# Calculated minimum direct gap, minimum optical phonon frequency and refractive index for crystals of two elements

The following 13 crystals of two elements were calculated with r2SCAN. The program was the unnamed code. The table shows their minimum direct gap, minimum optical phonon frequency and refractive index. One column differs in kind. The mean atomic mass follows from the formula and is not a calculated result.

```
crystal  structure  minimum direct gap (eV)  mean atomic mass (u)  min. optical phonon at Γ (cm⁻¹)  long-wavelength refractive index
MgH2        rutile                     5.26                  8.77                              196                             1.905
MgH2          Pbcn                     4.43                  8.77                              190                             1.926
GeO2          Pbca                     2.94                 34.88                              131                             1.984
Ge3N4       P6_3/m                     2.67                 39.13                              113                             2.185
HfO2          Pbcn                     5.33                 70.16                              105                             2.094
CaF2         P-62m                     7.86                 26.02                               83                             1.533
HfO2          Pnma                     3.98                 70.16                               83                             2.306
Ga2Te5        I4/m                     1.36                111.06                               66                             3.476
ZnF2        rutile                     4.28                 34.46                               58                             1.555
GeSe2        I-42d                     2.24                 76.86                               58                             2.554
CdP2        Pna2_1                     1.93                 58.12                               57                             2.959
MgS2      P6_3/mmc                     1.39                 29.48                               39                             2.326
InSe          Pnnm                     1.67                 96.90                               36                             3.120
```

An inverse trend is visible. Crystals with a larger minimum direct gap mostly show a lower refractive index. Not every pair follows this. HfO2 (Pbcn) has a minimum direct gap of 5.33 eV, and ZnF2 one of 4.28 eV. The refractive index of HfO2 (Pbcn) is higher, however, at 2.094 compared with 1.555. CdP2 is a further exception. Its minimum direct gap is larger than that of MgS2, 1.93 eV against 1.39 eV. Yet its refractive index is higher, 2.959 against 2.326. Of all entries, Ga2Te5 has the highest refractive index (3.476). At the other end stands CaF2, with 1.533.